Calculations with PBE in VASP 6.6.1 gave the minimum direct gap and formation energy shown here for 13 crystals of four elements. The mean atomic mass is not a calculated result. It follows from the chemical formula.

| crystal | structure | minimum direct gap (eV) | mean atomic mass (u) | formation energy (eV/atom) |
|---|---|---|---|---|
| LaInCu2O4 | C2/m | 1.2 | 55.60 | -1.691 |
| CsLiCrO4 | F-43m | 2.9 | 36.55 | -2.096 |
| Zr2HfTiSe8 | Amm2 | 0.6 | 86.71 | -1.167 |
| MgTiCu2Te4 | I-4 | 0.9 | 88.71 | -0.398 |
| Ge2SnTe2Se | Cm | 0.4 | 99.69 | -0.181 |
| CuBiSeO | P4/nmm | 0.3 | 91.87 | -0.660 |
| KTaBi2O6 | P4mm | 1.8 | 73.40 | -1.808 |
| AlGa3InN5 | R3m | 0.8 | 42.10 | -0.477 |
| AlGa2SbAs2 | Cm | 0.3 | 73.01 | -0.299 |
| SrLa2SnO6 | R32 | 1.7 | 58.01 | -2.563 |
| Ca2TiSnO6 | R3m | 3.1 | 34.27 | -2.596 |
| BaNb2Bi2O11 | R-3m | 0.7 | 57.32 | -1.762 |
| Rb4AuIrC4 | P-3m1 | 0.5 | 77.91 | 0.096 |

Crystals with a larger minimum direct gap tend to have a lower formation energy. An exception is MgTiCu2Te4: its minimum direct gap is larger than that of Zr2HfTiSe8 (0.9 eV against 0.6 eV), but its formation energy is higher (-0.398 eV/atom against -1.167 eV/atom). Minimum direct gap: 0.5 eV (Rb4AuIrC4) against 0.3 eV (CuBiSeO). Formation energy: 0.096 eV/atom (Rb4AuIrC4) against -0.660 eV/atom (CuBiSeO). Here too the minimum direct gap of Rb4AuIrC4 is larger and its formation energy is higher, contrary to the tendency.

The calculations say nothing about whether all of these crystals can be prepared. Some are purely hypothetical.